What follows are calculated change in volume per atom and distance to the site's neighbours for 17 point defects in crystals that contain scandium. I did the calculations in UPET at the PET-OMAD-S level.

\begin{tabular}{lrrrr}
\hline
crystal & crystal structure & defect & change in volume (\%) & mean distance to neighbours (Å) \\
\hline
Sc7P3 & P6\_3mc & W-doped, cell of 40 atoms & -1.463 & 2.5533 \\
ScAu2 & I4/mmm & Ti-doped, cell of 27 atoms & -0.946 & 2.8344 \\
ScNbSi4 & I4/mmm & Mo-doped, cell of 24 atoms & -0.927 & 2.6321 \\
Y3Sc2InN6 & Pmm2 & 16.7\% O & -0.855 & 2.3643 \\
ScAl2InN4 & R-3m & 12.5\% Si & -0.652 & 2.0021 \\
ScTaPb2O6 & Amm2 & Bi-doped, cell of 30 atoms & -0.583 & 2.2798 \\
YScInN3 & C2/m & 16.7\% Ge & -0.550 & 2.2640 \\
Sc2Nb2BC & Cm & 25\% Hf & -0.508 & 2.2996 \\
Y2ScInN4 & C2/m & Sn-doped, cell of 32 atoms & -0.360 & 2.3000 \\
Sc5InN6 & P2/m & O-doped, cell of 24 atoms & -0.216 & 2.2953 \\
ScInN2 & R-3m & Zr-doped, cell of 32 atoms & -0.197 & 2.2440 \\
Sc6FeSb2 & P-62m & Sn-doped, cell of 27 atoms & 0.168 & 3.0051 \\
Sc4Ir7Si6 & Im-3m & Zr-doped, cell of 34 atoms & 0.241 & 2.8567 \\
Sc2GeTe4 & I-4m2 & Sn-doped, cell of 35 atoms & 1.031 & 3.0397 \\
YScIn2N4 & Cm & 12.5\% Pb & 1.361 & 2.4291 \\
ScTaC2 & R-3m & Zr-doped, cell of 28 atoms & 1.372 & 2.2759 \\
LuSc2N3 & P-3m1 & 16.7\% C & 1.916 & 2.3089 \\
\hline
\end{tabular}

As far as I can tell, knowing the change in volume per atom of a crystal in this set tells you little about its distance to the site's neighbours. I get the largest change in volume per atom for LuSc2N3 with 16.7% C (1.916 %) and the smallest change in volume per atom for W-doped Sc7P3 (-1.463 %).